Results on electron affinity, minimum direct gap and ionisation energy for films that contain selenium

The table below lists electron affinity, minimum direct gap and ionisation energy for 7 films that contain selenium, all calculated at the HSE06@PBE level with GPAW 26.7.0. Relaxation of the structures had been done with r2SCAN before this step.

```json
[
  {"crystal": "Tl3AsSe2S(010)", "crystal structure": "Cm", "film": "14.4 Å", "electron affinity (eV)": 3.4, "minimum direct gap (eV)": 1.6, "ionisation energy (eV)": 5.03},
  {"crystal": "Pb4TeSeS2(100)", "crystal structure": "C2/m", "film": "14.1 Å", "electron affinity (eV)": 4.0, "minimum direct gap (eV)": 1.8, "ionisation energy (eV)": 5.68},
  {"crystal": "MgCd2Te2Se(11-20)", "crystal structure": "P3m1", "film": "8.9 Å", "electron affinity (eV)": 3.5, "minimum direct gap (eV)": 2.4, "ionisation energy (eV)": 5.97},
  {"crystal": "ZnCdTeSe(11-20)", "crystal structure": "R3m", "film": "4.3 Å", "electron affinity (eV)": 3.2, "minimum direct gap (eV)": 2.9, "ionisation energy (eV)": 6.11},
  {"crystal": "ZnCdSe2(11-20)", "crystal structure": "P3m1", "film": "12.4 Å", "electron affinity (eV)": 4.0, "minimum direct gap (eV)": 2.3, "ionisation energy (eV)": 6.28},
  {"crystal": "MgHgSe2(11-20)", "crystal structure": "R3m", "film": "4.3 Å", "electron affinity (eV)": 3.7, "minimum direct gap (eV)": 2.8, "ionisation energy (eV)": 6.45},
  {"crystal": "Mg3HgSe2S2(11-20)", "crystal structure": "P3m1", "film": "8.3 Å", "electron affinity (eV)": 3.7, "minimum direct gap (eV)": 3.0, "ionisation energy (eV)": 6.65}
]
```

At 6.65 eV, the ionisation energy of Mg3HgSe2S2(11-20) is the highest in the set, while Tl3AsSe2S(010) comes lowest with 5.03 eV. As a rule, a larger minimum direct gap goes along with a higher ionisation energy in this table. Against this trend, MgCd2Te2Se(11-20) has a larger minimum direct gap than ZnCdSe2(11-20) (2.4 eV and 2.3 eV), but its ionisation energy of 5.97 eV is lower than the 6.28 eV of ZnCdSe2(11-20). The 3 crystals that contain magnesium have a mean ionisation energy of 6.36 eV, and the others one of 5.78 eV.